Calculated maximum atomic spin moment and maximum gap near the Fermi level across point defects in crystals that contain sulfur

We calculated the maximum atomic spin moment and maximum gap near the Fermi level of 17 point defects in crystals that contain sulfur. The method was r2SCAN, and the program was the unnamed code. The results fill the table below. Before these calculations, the structures had been relaxed with PBEsol.

```json
[
  {"crystal": "NiS2O8", "crystal structure": "R3", "defect": "Cl-doped, cell of 33 atoms", "max. spin moment of an atom (μB)": 1.066, "max. gap near the Fermi level (eV)": 0.201},
  {"crystal": "ZrHfTi2S8", "crystal structure": "Pm", "defect": "Ta-doped, cell of 24 atoms", "max. spin moment of an atom (μB)": 0.403, "max. gap near the Fermi level (eV)": 0.660},
  {"crystal": "K2ZrSb2S6", "crystal structure": "P-3", "defect": "Sb vacancy, cell of 32 atoms", "max. spin moment of an atom (μB)": 0.040, "max. gap near the Fermi level (eV)": 1.579},
  {"crystal": "Ga2CdS4", "crystal structure": "I-4", "defect": "P-doped, cell of 35 atoms", "max. spin moment of an atom (μB)": 0.378, "max. gap near the Fermi level (eV)": 1.322},
  {"crystal": "KLuS2", "crystal structure": "C2/m", "defect": "Bi-doped, −1.5% biaxial strain in the (10-10) plane, cell of 36 atoms", "max. spin moment of an atom (μB)": 0.313, "max. gap near the Fermi level (eV)": 0.928},
  {"crystal": "Zr3HfS8", "crystal structure": "P1", "defect": "F interstitial, cell of 25 atoms", "max. spin moment of an atom (μB)": 0.214, "max. gap near the Fermi level (eV)": 0.420},
  {"crystal": "IrS2", "crystal structure": "Pnma", "defect": "P-doped, cell of 48 atoms", "max. spin moment of an atom (μB)": 0.242, "max. gap near the Fermi level (eV)": 0.201},
  {"crystal": "Fe2TeSO8F2", "crystal structure": "C2", "defect": "O vacancy (site 3 of 4), cell of 27 atoms", "max. spin moment of an atom (μB)": 3.909, "max. gap near the Fermi level (eV)": 1.230},
  {"crystal": "RbLaS2", "crystal structure": "R-3m", "defect": "Rb vacancy, cell of 27 atoms", "max. spin moment of an atom (μB)": 0.081, "max. gap near the Fermi level (eV)": 3.109},
  {"crystal": "SrCu2S2", "crystal structure": "I4/mmm", "defect": "H interstitial, cell of 46 atoms", "max. spin moment of an atom (μB)": 0.170, "max. gap near the Fermi level (eV)": 0.327},
  {"crystal": "Mg2SnS3", "crystal structure": "P-3m1", "defect": "Br-doped, cell of 54 atoms", "max. spin moment of an atom (μB)": 0.071, "max. gap near the Fermi level (eV)": 0.464},
  {"crystal": "FeAsS", "crystal structure": "P2_1/c", "defect": "Fe-on-S antisite, cell of 36 atoms", "max. spin moment of an atom (μB)": 2.665, "max. gap near the Fermi level (eV)": 0.222},
  {"crystal": "Cd2TeS", "crystal structure": "P3m1", "defect": "Mn-doped, +3% biaxial strain in the (0001) plane, cell of 36 atoms", "max. spin moment of an atom (μB)": 4.316, "max. gap near the Fermi level (eV)": 0.633},
  {"crystal": "BaHfSO2", "crystal structure": "P4mm", "defect": "Hf vacancy, cell of 29 atoms", "max. spin moment of an atom (μB)": 0.860, "max. gap near the Fermi level (eV)": 3.557},
  {"crystal": "MnHg2S3", "crystal structure": "I-4m2", "defect": "Se-doped, cell of 24 atoms", "max. spin moment of an atom (μB)": 4.040, "max. gap near the Fermi level (eV)": 0.543},
  {"crystal": "CsLaS2", "crystal structure": "R-3m", "defect": "Cd-doped, cell of 28 atoms", "max. spin moment of an atom (μB)": 0.119, "max. gap near the Fermi level (eV)": 2.614},
  {"crystal": "TiNiBi2S6", "crystal structure": "R3", "defect": "Ge-doped, cell of 40 atoms", "max. spin moment of an atom (μB)": 1.344, "max. gap near the Fermi level (eV)": 0.350}
]
```

At the top for maximum atomic spin moment stands Mn-doped Cd2TeS, with 4.316 μB. At the bottom stands the Sb vacancy in K2ZrSb2S6, with 0.040 μB. The maximum gap near the Fermi level and the maximum atomic spin moment show no clear link in this table.